Results for films that contain chlorine: ionisation energy and mean nearest-neighbour distance

The ionisation energy and mean nearest-neighbour distance of 17 films that contain chlorine were computed with SIESTA 5.4.2, using LDA, and are shown in the following table.

| crystal | crystal structure | film | ionisation energy (eV) | mean nearest-neighbour distance (Å) |
|---|---|---|---|---|
| Ca3Mg2Cl10(001) | – | 10 Å, Mg at the surface | 7.4 | 2.491 |
| Na3Li2Cl5(001) | – | 14 Å, Li at the surface | 7.1 | 2.567 |
| KClO3(010) | – | 11 Å, O at the surface | 6.8 | 1.741 |
| CaCl2(001) | – | 10 Å, Ca at the surface | 6.7 | 2.632 |
| NaCl(001) | rock salt | 14.0 Å | 6.6 | 2.726 |
| Sr2Ca3Cl10(001) | – | 10 Å, Sr at the surface | 6.1 | 2.693 |
| Na3Ag2Cl5(001) | – | 14 Å, Ag at the surface | 6.0 | 2.665 |
| Zr3Si3N6Cl2F4(010) | – | 7 Å, Cl at the surface | 6.0 | 1.800 |
| AgCl(001) | – | 8 Å, Ag at the surface | 5.5 | 2.659 |
| K2Na3Cl5(001) | – | 14 Å, K at the surface | 5.4 | 2.754 |
| CsCl(110) | – | 14 Å, Cl at the surface | 5.3 | 3.377 |
| Ba2Ca3Cl10(001) | – | 10 Å, Ba at the surface | 5.3 | 2.709 |
| Cs5Br2Cl3(110) | – | 14 Å, Br at the surface | 5.2 | 3.432 |
| Cs5I2Cl3(110) | – | 14 Å, I at the surface | 5.0 | 3.443 |
| Na2AgCl3(001) | – | 8 Å, Na at the surface | 4.5 | 2.678 |
| Cs5Cl3F2(110) | – | 14 Å, F at the surface | 4.1 | 3.117 |
| Ba2PCl(11-20) | R-3m | 6.8 Å | 2.6 | 3.053 |

On the whole, a higher ionisation energy goes together with a smaller mean nearest-neighbour distance in this table. One exception is NaCl(001). Its ionisation energy is higher than that of AgCl(001) (6.6 eV against 5.5 eV), and still its mean nearest-neighbour distance, at 2.726 Å, is larger than that of AgCl(001), at 2.659 Å. The ionisation energy hardly differs between KClO3(010) (6.8 eV) and CaCl2(001) (6.7 eV), while the mean nearest-neighbour distance does: 1.741 Å for KClO3(010), 2.632 Å for CaCl2(001).